# Band gaps of crystals with the rutile structure

The band gaps of 7 crystals with the rutile structure were calculated with mBJ, using VASP, and are collected in the table. The crystal structures had been relaxed beforehand with PBE. The mean atomic mass requires no calculation, since it is fixed by the chemical formula.

```
crystal	band gap (eV)	mean atomic mass (u)
VF2	3.712	29.6
FeF2	3.235	31.3
GeO2	3.060	34.9
NiF2	6.349	32.2
SnO2	2.478	50.2
HfO2	5.596	70.2
TiO2	2.662	26.6
```

The smallest band gap in the table is that of SnO2 (2.478 eV), and the largest band gap is that of NiF2 (6.349 eV). The table reveals no consistent connection between band gap and mean atomic mass.